The table below lists effective electron mass, static permittivity and density for 9 crystals of space group C2, all calculated with PBEsol in VASP.

```
crystal     electron mass (mₑ)  static relative permittivity  density (g/cm³)
Si3GeO8                  0.594                             4             2.67
Na3LiAl4O8               0.435                             7             2.66
Ge2SnO6                  0.383                             7             4.52
GeC3O8                   0.871                             7             3.69
Al2Ag2SeS3               0.187                             9             4.30
B3SbO6                   0.874                             9             3.73
YScSi2O7                 1.844                            10             3.76
LaYSi2O7                 0.551                            11             4.38
HfSi3Ge2N8               0.444                            13             5.67
```

As a rule, crystals with a higher density here also have a higher static permittivity, though not every pair follows it. The tendency does not hold for Ge2SnO6 compared with YScSi2O7. Although the density of Ge2SnO6 is higher, at 4.52 g/cm³ against 3.76 g/cm³, its static permittivity of 7 is lower than the 10 of YScSi2O7. Looking at the static permittivity, HfSi3Ge2N8 sits at the top with 13, while Si3GeO8 is at the bottom with 4.